## Sheets that contain bismuth: mean nearest-neighbour distance and band gap

The table listed the mean nearest-neighbour distance and band gap of 19 sheets that contain bismuth, calculated with PBE in VASP 6.6.1.

| crystal | mean nearest-neighbour distance (Å) | band gap (eV) |
|---|---|---|
| Cd2BiI | 2.9343 | 0.000 |
| MnAlBiTe4 | 2.8858 | 0.000 |
| TaBiSe2S2 | 2.5872 | 0.000 |
| GeSnBi4Se8 | 2.8482 | 0.000 |
| Ga4Bi2Te3Se6 | 2.6624 | 0.000 |
| AuSnBiTe4 | 2.9949 | 0.000 |
| ScInBiSbTe6 | 2.9404 | 0.245 |
| ScMnBiTe4 | 2.9336 | 0.337 |
| Bi2Sb2Se3S3 | 2.7874 | 0.570 |
| MnBi2Se4 | 2.8083 | 0.603 |
| Bi3SbSe6 | 2.8725 | 0.711 |
| Bi2As4Te3Se6 | 2.7286 | 0.714 |
| Sc2Bi2Te2SeS3 | 2.6970 | 0.767 |
| Bi4Te2Se3S | 2.9460 | 0.788 |
| GeBiSbTe2Se2 | 2.9167 | 0.890 |
| BiAsTe2S | 2.8481 | 0.899 |
| ScBi2SbTe6 | 2.9832 | 0.914 |
| Bi3SbTe4Se2 | 2.9961 | 0.938 |
| Sc2Bi2TeSe3S2 | 2.7240 | 0.958 |

No clear relation between the mean nearest-neighbour distance and the band gap appeared in this table. With a mean nearest-neighbour distance of 2.9343 Å, Cd2BiI was close to Bi4Te2Se3S (2.9460 Å), but its band gap of 0.000 eV differed clearly from the 0.788 eV of Bi4Te2Se3S.